Computed band gap and formation energy of crystals of space group Cm that contain phosphorus

Here are 7 crystals of space group Cm that contain phosphorus with their band gap and formation energy, calculated with r2SCAN using GPAW. As for the mean atomic mass, that is taken from the formula rather than calculated.

```
crystal,band gap (eV),formation energy (eV/atom),mean atomic mass (u)
Al3InBP5,1.16,-0.478,36
Al2In3Sb2P3,0.91,-0.371,73
AlIn5As3P3,0.77,-0.421,77
AlIn3BP5,0.67,-0.305,54
In8SbAs6P,0.00,-0.365,95
Ta2Nb4AsP5,0.00,-1.023,80
TaNb3AsP3,0.00,-1.006,78
```

AlIn3BP5 has the highest formation energy in the table, at −0.305 eV/atom, and Ta2Nb4AsP5 the lowest, at −1.023 eV/atom. As far as this table goes, knowing the formation energy tells you little about the mean atomic mass. Averaged over the 4 crystals that contain aluminium, the formation energy comes to −0.394 eV/atom. For the rest it is −0.798 eV/atom.